## Calculated density, bulk modulus, minimum optical phonon frequency and Young's modulus of crystals of space group Cmmm

Here we look at 17 crystals of space group Cmmm. Their density, bulk modulus, minimum optical phonon frequency and Young's modulus were calculated in the unnamed code with PBEsol, and the table below shows the results.

| crystal | density (g/cm³) | bulk modulus (GPa) | min. optical phonon at Γ (cm⁻¹) | Young's modulus (GPa) |
|---|---|---|---|---|
| BiVO4 | 7.1 | 163 | -415.09 | 146.3 |
| Ti2NbMoN4 | 7.2 | 325 | -142.10 | 399.9 |
| YSc4GaN6 | 5.1 | 199 | -139.02 | 341.8 |
| GaIn3 | 7.3 | 46 | 31.87 | 13.7 |
| GaIn3Te4 | 6.8 | 49 | 33.23 | 50.0 |
| ZrHfTi2N2 | 7.9 | 206 | 57.14 | 282.4 |
| Ba3Ti2TaO9 | 7.1 | 178 | 90.45 | 274.6 |
| Ta3NbC4 | 12.9 | 339 | 90.86 | 553.1 |
| NbMo3 | 10.0 | 254 | 108.73 | 287.3 |
| TiMo3 | 9.1 | 231 | 110.87 | 247.2 |
| Y3HfN4 | 7.8 | 199 | 113.57 | 354.3 |
| TiAl5Ru6 | 8.2 | 223 | 113.90 | 282.4 |
| Mo5B6 | 8.5 | 328 | 116.79 | 507.6 |
| W2Si3Ge | 10.6 | 222 | 121.17 | 438.5 |
| NbWO4 | 8.3 | 279 | 127.28 | 326.8 |
| Zr3HfN4 | 9.0 | 273 | 135.47 | 403.4 |
| VMoSi4 | 5.6 | 202 | 196.68 | 384.0 |

Of all the crystals here, Ta3NbC4 has the highest density (12.9 g/cm³), while YSc4GaN6 has the lowest (5.1 g/cm³). There is a general tendency in the table for the density to increase as the bulk modulus increases.

You can see an exception in Ti2NbMoN4 and W2Si3Ge: Ti2NbMoN4 has the higher bulk modulus of the two, 325 GPa compared with 222 GPa, and still its density (7.2 g/cm³) is lower than that of W2Si3Ge (10.6 g/cm³). If we split the table into the 3 crystals that contain gallium and the remaining ones, the mean density is 6.4 g/cm³ for the first group and 8.5 g/cm³ for the second.

Where the table gives a negative phonon frequency, the frequency is in fact imaginary, and we take this as a sign that the structure is not stable as it stands.